# Point defects in crystals that contain niobium: substitution energy and density of states near the Fermi level

The substitution energy and density of states near the Fermi level of 7 point defects in crystals that contain niobium were calculated with HSE06 in the unnamed code and are tabulated below.

<table>
<tr><th>crystal</th><th>crystal structure</th><th>defect</th><th>substitution energy (eV)</th><th>DOS within 0.4 eV of the Fermi level (states/eV per atom)</th></tr>
<tr><td>NbIr</td><td>P4/mmm</td><td>Mo-doped, cell of 32 atoms</td><td>0.1</td><td>0.59</td></tr>
<tr><td>Nb3Si</td><td>Pm-3n</td><td>Ge-doped, cell of 32 atoms</td><td>0.2</td><td>0.84</td></tr>
<tr><td>NbRu3</td><td>Cu3Au type</td><td>V-doped, cell of 32 atoms</td><td>0.4</td><td>0.82</td></tr>
<tr><td>NbCr2</td><td>cubic Laves</td><td>Fe-doped, cell of 24 atoms</td><td>0.6</td><td>0.66</td></tr>
<tr><td>Nb3S4</td><td>P6_3/m</td><td>Te-doped, cell of 28 atoms</td><td>2.4</td><td>0.32</td></tr>
<tr><td>Nb4O5</td><td>P4_2/nmc</td><td>N-doped, cell of 36 atoms</td><td>3.0</td><td>0.20</td></tr>
<tr><td>NbN</td><td>WC type</td><td>Pd-doped, cell of 36 atoms</td><td>4.5</td><td>0.10</td></tr>
</table>

Among these crystals the density of states near the Fermi level is highest for Ge-doped Nb3Si (0.84 states/eV per atom) and lowest for Pd-doped NbN (0.10 states/eV per atom). A higher density of states near the Fermi level tends to go with a lower substitution energy. V-doped NbRu3 departs from this: its density of states near the Fermi level is higher than that of Mo-doped NbIr (0.82 states/eV per atom against 0.59 states/eV per atom), yet its substitution energy is higher (0.4 eV against 0.1 eV). The energies refer to neutral defects and to the exchange of atoms with the pure elements.